For 11 crystals of three elements, this entry gives minimum direct gap, volume per atom and density as obtained from PBE+D3(BJ)+U calculations in VASP 6.6.1. Mean atomic masses in the table come directly from the formulas, not from the calculations.

\begin{tabular}{lrrrr}
\hline
crystal & minimum direct gap (eV) & volume per atom (Å³) & mean atomic mass (u) & density (g/cm³) \\
\hline
ZnSn3O4 (P4mm) & 1.341 & 17.043 & 61 & 5.91 \\
ZnSiN2 (Pna2\_1) & 4.328 & 9.946 & 30 & 5.07 \\
ZnHgS2 (R3m) & 0.529 & 22.240 & 83 & 6.16 \\
Cd4Se3S (P-43m) & 0.673 & 27.787 & 90 & 5.37 \\
AlCuO2 (P6\_3/mmc) & 3.352 & 9.945 & 31 & 5.11 \\
ZnSnO2 (P4mm) & 1.924 & 16.581 & 54 & 5.41 \\
CdSnO2 (P4mm) & 1.100 & 16.968 & 66 & 6.44 \\
Mg4Se3S (P-43m) & 2.803 & 24.868 & 46 & 3.06 \\
MgSnO2 (P4mm) & 1.911 & 17.060 & 44 & 4.26 \\
Zn4Se3S (P-43m) & 1.829 & 21.391 & 66 & 5.15 \\
AlAuO2 (P6\_3/mmc) & 1.853 & 11.179 & 64 & 9.50 \\
\hline
\end{tabular}

Crystals with a larger minimum direct gap tend to have a lower mean atomic mass. Compared with ZnHgS2, Cd4Se3S has a larger minimum direct gap, 0.673 eV against 0.529 eV. Even so, its mean atomic mass of 90 u is higher than that of ZnHgS2, 83 u. The minimum direct gap ranges from 0.529 eV for ZnHgS2 to 4.328 eV for ZnSiN2.